For this exercise I calculated the degree of spin polarisation near the Fermi level and Fermi velocity of 14 crystals of space group R-3m with r2SCAN, running VASP, and collected the results in the table below. Before these calculations, I relaxed the crystal structures with a different method, PBE. The mean atomic mass column is taken from the formula, not from the calculations.

\begin{tabular}{lrrr}
\hline
crystal & degree of spin polarisation (\%) & mean atomic mass (u) & mean Fermi velocity (×10⁵ m/s) \\
\hline
Co3Rh & 67.57 & 69.93 & 3.668 \\
Mn2TeS & 3.94 & 67.38 & 4.554 \\
Co3Cu & 63.72 & 60.09 & 3.997 \\
CoIr & 47.99 & 125.58 & 3.987 \\
CoPd & 76.12 & 82.68 & 3.643 \\
CrCuSe2 & 71.40 & 68.37 & 4.318 \\
CrPd3 & 44.61 & 92.81 & 3.467 \\
LiTiS2 & 51.90 & 29.73 & 2.940 \\
CrNi3 & 39.16 & 57.02 & 2.816 \\
Co3Ir & 65.27 & 92.25 & 3.865 \\
Al3Co & 32.76 & 34.97 & 6.273 \\
CoRh & 63.30 & 80.92 & 4.187 \\
CeY & 39.67 & 114.51 & 2.176 \\
VCdN2 & 99.73 & 47.84 & 2.227 \\
\hline
\end{tabular}

Sorting the table by degree of spin polarisation near the Fermi level does not bring the Fermi velocity values into any recognizable order. The degree of spin polarisation near the Fermi level ranges from 3.94 % for Mn2TeS up to 99.73 % for VCdN2.